I calculated the minimum optical phonon frequency and maximum zone-centre phonon frequency without LO shift of 14 crystals that contain tin with MACE-MPA-0+D3(BJ). The program used was MACE. The results are collected in the table.

```
crystal	structure	min. optical phonon at Γ (cm⁻¹)	max. phonon at Γ, no LO shift (cm⁻¹)
Si7SnC8	P3m1	73.8	874
ZrHfSn2S8	C2/m	43.5	333
GeSn2Se6	P-31m	41.2	209
La2SnPbO6	R-3	71.8	571
SnSiO4	Pc	77.3	978
VSnS4	P3m1	11.9	361
Sn3Se2S4	P-1	69.1	301
Cs2Sn2Br3Cl3	P-4m2	-59.3	225
HfSn3S8	C2/m	38.8	333
Sn4TeS7	P3m1	67.2	310
BaSn2PbO6	Pmm2	42.6	655
TiSn3Se3S5	Pm	-60.9	312
ZnCdSnO4	Pmma	46.5	652
Si2SnCO8	P3	-108.4	1144
```

In this table, the maximum zone-centre phonon frequency without LO shift and the minimum optical phonon frequency are not clearly related. The maximum zone-centre phonon frequency without LO shift of Sn4TeS7 (310 cm⁻¹) is almost equal to that of TiSn3Se3S5 (312 cm⁻¹). Yet the minimum optical phonon frequency differs clearly, with 67.2 cm⁻¹ for Sn4TeS7 and -60.9 cm⁻¹ for TiSn3Se3S5. In the table, a negative frequency stands for an imaginary frequency. An imaginary frequency means that the structure is not stable in this form. We should keep one limit in mind. These calculations cannot tell whether each crystal can actually be made. Some are only known on paper.